# Crystals that contain cadmium: effective electron mass, band gap and effective hole mass

We used VASP 6.6.1 with PBE+D3 to calculate the effective electron mass, band gap and effective hole mass of 6 crystals that contain cadmium. The table shows what came out. Before these calculations, the crystal structures had been relaxed with PBE+D3(BJ). Only the mean atomic mass is not a calculated result here. It follows from the formula alone.

| crystal | structure | electron mass (mₑ) | band gap (eV) | hole mass (mₑ) | mean atomic mass (u) |
|---|---|---|---|---|---|
| ZnCd3Br2Cl6 | P3m1 | 0.344 | 2.9 | 1.0 | 65 |
| CdPbTe2 | R3m | 0.353 | 0.7 | 0.4 | 144 |
| Zn3CdBr2Cl6 | P3m1 | 0.364 | 3.1 | 0.9 | 57 |
| Mg2CdHgI8 | Pm | 0.382 | 1.9 | 1.2 | 115 |
| MgCdCl4 | C2/m | 0.449 | 3.9 | 1.5 | 46 |
| ZnCd2SnO4 | Pmm2 | 0.700 | 0.9 | 4.2 | 59 |

Most of the time, the crystals whose effective electron mass is larger are also the ones whose effective hole mass is larger. One case that goes against this is CdPbTe2 compared with ZnCd3Br2Cl6. With an effective electron mass of 0.353 mₑ against 0.344 mₑ, CdPbTe2 has the larger effective electron mass, but its effective hole mass of 0.4 mₑ is smaller than the 1.0 mₑ of ZnCd3Br2Cl6. Looking at the effective electron mass, the two ends are ZnCd2SnO4 (0.700 mₑ) and ZnCd3Br2Cl6 (0.344 mₑ).